# Crystals of space group P4/nmm: calculated maximum zone-centre phonon frequency without LO shift, effective hole mass and electronic permittivity

The table lists maximum zone-centre phonon frequency without LO shift, effective hole mass and electronic permittivity for 13 crystals of space group P4/nmm, all calculated at the PBEsol level with VASP 6.6.1.

```
crystal	max. phonon at Γ, no LO shift (cm⁻¹)	hole mass (mₑ)	electronic relative permittivity
CsKS	186.73	1.62	3.8
BaLiTeF	367.88	0.63	4.9
YClO	520.68	0.93	4.4
LaCuSeO	437.10	0.54	8.4
RbKS	198.45	1.73	3.5
Li2TiSiO5	986.97	1.50	3.6
LaCuSO	464.32	0.72	7.7
BaAgTeF	237.89	0.45	6.6
LaIO	457.56	0.65	4.9
SrCdF4	385.65	2.46	2.6
RbLiSe	357.61	0.88	4.2
BaCuSF	297.81	0.87	5.7
CsLaMoO5	869.39	2.83	3.6
```

Broadly, where the effective hole mass is larger, the electronic permittivity is lower. LaCuSO and BaLiTeF go against this: LaCuSO has the larger effective hole mass (0.72 mₑ against 0.63 mₑ), yet its electronic permittivity is higher, 7.7 against 4.9. Mean effective hole mass: 0.65 mₑ for the 3 crystals that contain barium, 1.39 mₑ for all others. Between BaAgTeF (0.45 mₑ) and CsLaMoO5 (2.83 mₑ) lies the whole spread of effective hole mass in this table.